For 9 films that contain germanium, the table gives ionisation energy and electron affinity as calculated with PBEsol in GPAW 26.7.0 with local orbitals. These calculations use structures previously relaxed with r2SCAN.

```
crystal            crystal structure              film  ionisation energy (eV)  electron affinity (eV)
Sc2GeTe4(100)                  I-4m2             8.7 Å                     4.8                     4.2
SiGeSn2(11-20)                  P3m1   8.4 Å, H-capped                     4.4                     3.4
GeSn(10-10)                 wurtzite  11.2 Å, H-capped                     4.2                     3.8
Ge2BiSbTe5(010)                   Cm            12.1 Å                     4.5                     3.9
MgGeP2(110)                    I-42d             4.1 Å                     5.7                     4.3
CdGeP2(110)                    I-42d             6.1 Å                     5.4                     4.7
SiGe(100)                       Ama2   7.8 Å, H-capped                     4.4                     3.3
GeSn2Te2Se(11-20)               P3m1             6.4 Å                     4.7                     4.0
Ge5C(11-20)                     P3m1             7.5 Å                     4.5                     4.4
```

As a rule, where the electron affinity is larger, the ionisation energy is higher too. Ge5C(11-20) and Sc2GeTe4(100) run against this: Ge5C(11-20) has the larger electron affinity (4.4 eV against 4.2 eV), yet its ionisation energy is lower (4.5 eV against 4.8 eV). For the 3 crystals that contain tin, the mean electron affinity is 3.7 eV. For the rest it is 4.1 eV.